Results for point defects in crystals that contain magnesium: maximum atomic spin moment and maximum gap near the Fermi level

All values below come from B3LYP calculations in VASP and give the maximum atomic spin moment and maximum gap near the Fermi level of 10 point defects in crystals that contain magnesium. These calculations use structures relaxed earlier with PBEsol.

```
crystal	crystal structure	defect	max. spin moment of an atom (μB)	max. gap near the Fermi level (eV)
Mg2Zn3O5	Imm2	Fe-doped, cell of 30 atoms	3.534	1.524
Mg3ZnO4	Cmmm	16.7% Sb, −1% biaxial strain in the (001) plane	0.224	0.349
MgCdSeS	P3m1	Sb-doped, cell of 36 atoms	0.029	1.769
Mg2TiO4	Imma	P-doped, cell of 28 atoms	0.352	1.125
CaMgAsI	Pmm2	Ge-doped, cell of 32 atoms	0.298	1.784
Mg2AsI	P3m1	I vacancy, cell of 35 atoms	0.061	1.127
CaMg4O5	R-3m	6.67% P	0.339	3.187
MgMn3Te4	P-4m2	Mn-on-Mg antisite, cell of 32 atoms	4.341	2.949
LiMgN	Pnma	Mg vacancy, cell of 23 atoms	0.346	2.762
Li6MgF8	Fm-3m	F vacancy (5-fold site), cell of 29 atoms	0.071	6.579
```

The maximum gap near the Fermi level ranges from 0.349 eV for Mg3ZnO4 with 16.7% Sb to 6.579 eV for the F vacancy in Li6MgF8. The maximum atomic spin moment and the maximum gap near the Fermi level show no clear relation here.